This table lists work function and density of states near the Fermi level for 11 films with (010) faces, all calculated with RPBE in SIESTA 5.4.2. Before any of this, the crystal structures were relaxed using PBEsol.

| crystal | crystal structure | film | work function (eV) | DOS within 0.2 eV of the Fermi level (states/eV per atom) |
|---|---|---|---|---|
| ZrHfCo4Si4(010) | C2/m | 3.7 Å | 4.3 | 0.9 |
| Ti3SeS2(010) | Cm | 8.2 Å | 3.2 | 0.8 |
| CoNiSi2(010) | Pmn2_1 | 10.3 Å | 4.7 | 0.7 |
| TiNbO4(010) | Cmmm | 6.8 Å | 3.9 | 0.7 |
| GaNi2Bi(010) | Pmc2_1 | 6.0 Å | 3.6 | 0.6 |
| PdPtSi2(010) | Pmc2_1 | 6.0 Å | 4.6 | 0.5 |
| Au3Pt(010) | C2/m | 8.5 Å | 4.7 | 0.5 |
| WMoSi3Ge(010) | Amm2 | 9.1 Å | 4.0 | 0.5 |
| TiAl2(010) | Cmmm | 18.1 Å | 3.9 | 0.5 |
| HfTi2CN2(010) | Imm2 | 4.3 Å | 2.4 | 0.4 |
| PtGe2(010) | Pnnm | 12.4 Å | 4.3 | 0.4 |

If you try to line up density of states near the Fermi level against work function here, no pattern really shows up. Averaged over the 4 crystals that contain titanium, work function comes to 3.4 eV. For all the others it's 4.3 eV.